## Calculated outward shift of the neighbours, maximum shift of a host atom and defect formation energy of point defects in crystals that contain aluminium

Below are outward shift of the neighbours, maximum shift of a host atom and defect formation energy of 8 point defects in crystals that contain aluminium, all computed with SevenNet-l3i5 using SevenNet.

```
crystal,crystal structure,defect,mean outward shift of neighbours (Å),max. shift of a host atom (Å),defect formation energy (eV)
Zn3AlInO6,R3m,"O vacancy (site 4 of 6), cell of 32 atoms",0.13,0.129,6.5
AlGa4As5,R3m,"Ga-on-Al antisite, cell of 40 atoms",0.01,0.011,0.3
LiAl,R-3m,"Al vacancy, +2% biaxial strain in the (111) plane, cell of 31 atoms",-0.24,0.616,0.4
ZnAl2O4,spinel,"O vacancy, cell of 27 atoms",-0.15,0.609,6.2
AlCu,R-3m,"Al-on-Cu antisite, cell of 36 atoms",0.02,0.089,-0.5
Al5As3P2,Cm,"Al vacancy (site 2 of 5), cell of 29 atoms",-0.24,0.272,2.7
AlGaIn2O6,R3,"Ga-on-In antisite (site 1 of 2), cell of 40 atoms",-0.11,0.157,-0.4
Al2Ga3Sb3As2,Imm2,"As vacancy, cell of 29 atoms",-0.49,1.370,2.5
```

Where the outward shift of the neighbours is larger, the maximum shift of a host atom is usually smaller. An exception: the O vacancy in Zn3AlInO6 has the larger outward shift of the neighbours (0.13 Å against 0.01 Å for the Ga-on-Al antisite in AlGa4As5) but a larger maximum shift of a host atom (0.129 Å against 0.011 Å). With 1.370 Å, the As vacancy in Al2Ga3Sb3As2 tops the table in maximum shift of a host atom. At the bottom is the Ga-on-Al antisite in AlGa4As5, with 0.011 Å.